# Table of effective electron mass and lattice parameter a for crystals of space group P4mm that contain oxygen

This table holds calculated values for 8 crystals of space group P4mm that contain oxygen. It gives their effective electron mass and lattice parameter a. LDA in CP2K 2026.2 was used.

```
crystal,electron mass (mₑ),a (Å)
ZrTiSn2O6,0.87,3.908
ZrTiPb2O6,0.77,3.958
Ti2SnPb3O9,0.75,3.871
CaZrI2O2,0.71,3.764
ZnSnO2,0.47,3.808
ZrTiGe2O6,0.43,3.821
CdSnO2,0.32,3.868
GeSnO2,0.24,3.653
```

The lattice parameter a ranges from 3.653 Å for GeSnO2 to 3.958 Å for ZrTiPb2O6. Crystals with a larger effective electron mass mostly have a larger lattice parameter a.

Compare CaZrI2O2 and CdSnO2. CaZrI2O2 has a larger effective electron mass, 0.71 mₑ against 0.32 mₑ. Yet its lattice parameter a is smaller, 3.764 Å against 3.868 Å. Consider ZrTiGe2O6 3.821 Å, ZrTiSn2O6 3.908 Å, ZrTiPb2O6 3.958 Å. One element goes down a group from each crystal to the next. The lattice parameter a rises every time. Split the table into the 4 crystals that contain titanium and the rest. The mean lattice parameter a is 3.889 Å for the first group and 3.773 Å for the second.